### Lattice parameter a and elastic constant C11 of crystals of space group Fm-3m that contain bromine

This entry collects lattice parameter a and elastic constant C11 of 6 crystals of space group Fm-3m that contain bromine. We calculated everything with PET-MAD-S 1.6, using UPET 0.3.1.

```
crystal     a (Å)  C11 (GPa)
Cs2CdPbBr6  11.47         46
Cs2CaZnBr6  10.98         42
Rb2CaZnBr6  10.90         44
Cs2TeBrF6   10.01         26
Cs2SeBrF6    9.67         29
Cs2SBrF6     9.56         40
```

There is a general tendency for a higher elastic constant C11 to come with a larger lattice parameter a. Not every pair follows it. For Cs2SBrF6 the elastic constant C11 is 40 GPa and for Cs2TeBrF6 it is 26 GPa, but the lattice parameter a of Cs2SBrF6 (9.56 Å) is smaller than that of Cs2TeBrF6 (10.01 Å). In the series Cs2SBrF6 9.56 Å, Cs2SeBrF6 9.67 Å, Cs2TeBrF6 10.01 Å, one element moves down its group and the lattice parameter a increases at every step.